Maximum atomic spin moment and formation energy of crystals that contain vanadium

This table holds calculated values of the maximum atomic spin moment and formation energy for 18 crystals that contain vanadium. The calculations were done in VASP at the rVV10 level. The mean atomic mass is simply worked out from the formula, so it is not a result of the calculations.

\begin{tabular}{lrrr}
\hline
crystal & mean atomic mass (u) & max. spin moment of an atom (μB) & formation energy (eV/atom) \\
\hline
V2Ge2Te5 (P3m1) & 98 & 2.427 & -0.099 \\
TiVP2Te6 (C2) & 93 & 1.922 & -0.141 \\
V2Sn2Te5 (P-3m1) & 109 & 2.117 & -0.145 \\
VNi3Te8 (C2/m) & 104 & 1.632 & -0.161 \\
V2Pb2Te5 (P-3m1) & 128 & 2.107 & -0.172 \\
VCr2Te4Se2 (C2/m) & 91 & 2.674 & -0.274 \\
TiVTe4 (P2/m) & 102 & 1.391 & -0.436 \\
VCoP2S6 (C2) & 36 & 2.064 & -0.478 \\
VGe2SbS5 (P3m1) & 53 & 1.971 & -0.485 \\
VPtSe2S2 (C2/m) & 78 & 1.231 & -0.517 \\
VTeS (P3m1) & 70 & 1.277 & -0.588 \\
TaVSn2TeSeS6 (P3m1) & 72 & 1.272 & -0.599 \\
ZrVMo2Se8 (P-3m1) & 80 & 1.249 & -0.618 \\
VSe2 (P-3m1) & 70 & 0.833 & -0.630 \\
VSnS4 (P2/m) & 50 & 0.989 & -0.641 \\
VWSeS3 (P3m1) & 68 & 0.832 & -0.833 \\
TiVMo2S8 (P-1) & 46 & 0.666 & -0.937 \\
NbVMo2S8 (P-6m2) & 49 & 0.822 & -1.007 \\
\hline
\end{tabular}

The largest maximum atomic spin moment in the table belongs to VCr2Te4Se2 (2.674 μB). The smallest maximum atomic spin moment belongs to TiVMo2S8 (0.666 μB). There is a general tendency for the formation energy to be higher in crystals whose maximum atomic spin moment is larger.

An exception appears with VCr2Te4Se2 and TiVP2Te6. The formation energy of VCr2Te4Se2 is lower (-0.274 eV/atom, against -0.141 eV/atom for TiVP2Te6), even though VCr2Te4Se2 has the larger maximum atomic spin moment (2.674 μB, against 1.922 μB). The maximum atomic spin moment of VSe2 (0.833 μB) is close to that of NbVMo2S8 (0.822 μB). Their formation energy, however, is quite different, -0.630 eV/atom for VSe2 and -1.007 eV/atom for NbVMo2S8.